### The maximum gap near the Fermi level and defect formation energy of point defects in crystals that contain phosphorus

Calculations with r2SCAN in VASP 6.6.1 yield the maximum gap near the Fermi level and defect formation energy for 11 point defects in crystals that contain phosphorus. These values make up the table.

| crystal | crystal structure | defect | max. gap near the Fermi level (eV) | defect formation energy (eV) |
|---|---|---|---|---|
| BPO4 | I-4 | P interstitial, cell of 31 atoms | 1.9 | 5.41 |
| Al6GaP7 | Cm | P vacancy (site 6 of 7), cell of 41 atoms | 1.3 | 4.58 |
| Al2Ga3InP6 | Pmm2 | P vacancy (site 6 of 6), cell of 23 atoms | 0.5 | 3.91 |
| B6P5N | Cm | B vacancy (site 2 of 4), cell of 35 atoms | 0.8 | 3.54 |
| Al4SbP3 | Cm | P-on-Al antisite (site 4 of 4), cell of 32 atoms | 0.5 | 3.40 |
| B2AsP | P-4m2 | B vacancy, cell of 31 atoms | 0.6 | 3.40 |
| In4PN3 | P-43m | In interstitial, cell of 33 atoms | 0.8 | 2.54 |
| Cu4SnP10 | R3m | Cu vacancy (3-fold site), cell of 29 atoms | 0.7 | 1.57 |
| Al5InAs5P | Cm | In-on-Al antisite (site 3 of 5), cell of 36 atoms | 1.6 | 0.57 |
| Al5Ga2InAs2P6 | P1 | As-on-P antisite (site 6 of 6), cell of 32 atoms | 1.8 | 0.17 |
| Al5GaAs3P2N | Cm | P-on-As antisite (site 2 of 3), cell of 36 atoms | 0.5 | -0.27 |

Within this set, knowing the defect formation energy of a crystal says little about its maximum gap near the Fermi level.

The defects are neutral. Their energies refer to atoms exchanged with the pure elements.